**The density of states near the Fermi level and distance to the site's neighbours of germanium-doped crystals**

For 12 germanium-doped crystals, the following table gives the density of states near the Fermi level and distance to the site's neighbours as calculated with PBEsol in the unnamed code.

\begin{tabular}{lrrrr}
\hline
crystal & crystal structure & defect & DOS within 0.4 eV of the Fermi level (states/eV per atom) & mean distance to neighbours (Å) \\
\hline
MoN & P6\_3/mmc & Ge-doped, cell of 32 atoms & 0.40 & 2.3141 \\
Ta2GaC & P6\_3/mmc & Ge-doped, cell of 32 atoms & 0.37 & 2.9382 \\
Ir & fcc & Ge-doped, cell of 27 atoms & 0.91 & 2.7043 \\
WSi2 & I4/mmm & Ge-doped, cell of 27 atoms & 0.23 & 2.6848 \\
Pd & fcc & Ge-doped, cell of 27 atoms & 1.49 & 2.7162 \\
V2GaC & P6\_3/mmc & Ge-doped, cell of 32 atoms & 0.57 & 2.7766 \\
AlB2 & P6/mmm & Ge-doped, cell of 24 atoms & 0.12 & 2.4501 \\
InP & rock salt & Ge-doped, cell of 32 atoms & 0.49 & 2.8269 \\
Cu & fcc & Ge-doped, cell of 27 atoms & 0.32 & 2.5478 \\
TaNb3Al12 & P2/m & Ge-doped, cell of 32 atoms & 0.22 & 2.8161 \\
Cu3AsS4 & I-42m & Ge-doped, cell of 32 atoms & 0.32 & 2.2587 \\
Nb2C & CdI2 type & Ge-doped, cell of 27 atoms & 0.55 & 2.3943 \\
\hline
\end{tabular}

We find no clear connection between the distance to the site's neighbours and the density of states near the Fermi level of these crystals. A close match in distance to the site's neighbours, 2.7043 Å for Ge-doped Ir and 2.7162 Å for Ge-doped Pd, comes here with a clear gap in density of states near the Fermi level, 0.91 states/eV per atom against 1.49 states/eV per atom.